### Effective hole mass, formation energy and band gap of crystals of three elements

We calculated the effective hole mass, formation energy and band gap of 12 crystals of three elements with PBEsol, using Quantum ESPRESSO 7.5. The table collects the results. The column with the mean atomic mass needs no calculation. The formula fixes it.

```
crystal  structure  hole mass (mₑ)  formation energy (eV/atom)  mean atomic mass (u)  band gap (eV)
HfSi3C4        R3m            0.67                       -0.10                 38.85            1.2
B2CS         I-42d            0.33                       -0.25                 16.42            1.2
Cu2BrCl     Pmc2_1            0.58                       -0.36                 60.61            0.5
B4P3N       P6_3mc            0.33                       -0.40                 18.77            0.7
MgSnN2        R-3m            0.93                       -0.43                 42.76            1.9
Al2AsP       F-43m            0.28                       -0.50                 39.96            1.3
Li2CS3        C2/c            1.89                       -0.51                 20.35            1.4
LiAlTe2        R3m            0.46                       -0.56                 72.28            0.4
K7LiS4       P-43m            3.03                       -1.05                 34.07            2.3
Sc3InN4       C2/c            0.58                       -1.51                 38.21            1.0
Mg3CdO4      P-43m            1.47                       -2.22                 31.17            2.0
LiTaO2    P6_3/mmc            0.64                       -2.48                 54.97            1.9
```

The effective hole mass ranges from 0.28 mₑ for Al2AsP up to 3.03 mₑ for K7LiS4. Crystals with a larger effective hole mass mostly have a larger band gap too.

Compare Cu2BrCl and Al2AsP. The effective hole mass of Cu2BrCl is larger, 0.58 mₑ against 0.28 mₑ, but its band gap is smaller: 0.5 eV against 1.3 eV. Split the table: 3 crystals contain sulfur. Their mean effective hole mass is 1.75 mₑ, against 0.66 mₑ for the rest.